## Table of elastic constant C13 and formation energy for crystals of space group P3m1

This entry collects elastic constant C13 and formation energy of 19 crystals of space group P3m1, each obtained with PET-OMat-S in UPET 0.3.1.

```
crystal,C13 (GPa),formation energy (eV/atom)
CoCuPt,109,0.01
Al2GaPt2,103,-0.86
TiWC2,93,0.04
InAgAu2Sb,63,-0.07
Al5Ga5C6N2,62,-0.05
Si3SnC4,58,0.12
Al3CoCu,57,-0.39
In3CoCu,47,0.01
CaBe2CS,40,-0.55
In3SbPN,36,0.13
ScAlIn2As4,36,-0.42
Li3Cu5,34,0.01
MgCuTe2,33,-0.38
CdGeBiN,30,0.35
NaMgGa2Ge2,26,-0.09
Cd5HgTe4Se2,24,-0.44
MgCd2Te3,23,-0.60
Ga2BiAs,20,-0.08
Li18Si3Sn5,4,-0.31
```

Sorting by formation energy does not bring the elastic constants C13 into any clear order. The mean formation energy is 0.14 eV/atom for the 3 crystals that contain nitrogen and −0.25 eV/atom for all others.